Calculated net spin moment per atom and mean nearest-neighbour distance for films with (100) faces

For 6 films with (100) faces we now have net spin moment per atom and mean nearest-neighbour distance, calculated at the PBEsol level in VASP 6.6.1. They are all in the table.

| crystal | crystal structure | film | net moment per atom (μB) | mean nearest-neighbour distance (Å) |
|---|---|---|---|---|
| AlCo2Pt(100) | I4/mmm | 7.3 Å | 0.716 | 2.4776 |
| Fe2PdPt(100) | I4/mmm | 3.8 Å | 1.739 | 2.5383 |
| NaMnSb(100) | P4/nmm | 4.3 Å | 1.284 | 2.7305 |
| TiVO4(100) | P-42_1m | 4.6 Å | 0.167 | 1.7954 |
| Th2Co3RuAs4(100) | – | 8 Å, Ru at the surface | 0.029 | 2.4347 |
| NbVN2(100) | Imm2 | 5.7 Å | 0.232 | 2.0158 |

In most cases the crystal with the larger mean nearest-neighbour distance also has the larger net spin moment per atom. Not every pair follows it. For NaMnSb(100) the mean nearest-neighbour distance is 2.7305 Å and for Fe2PdPt(100) it is 2.5383 Å, but the net spin moment per atom of NaMnSb(100) (1.284 μB) is smaller than that of Fe2PdPt(100) (1.739 μB). NaMnSb(100) comes out with the largest mean nearest-neighbour distance, 2.7305 Å. The smallest mean nearest-neighbour distance belongs to TiVO4(100), at 1.7954 Å.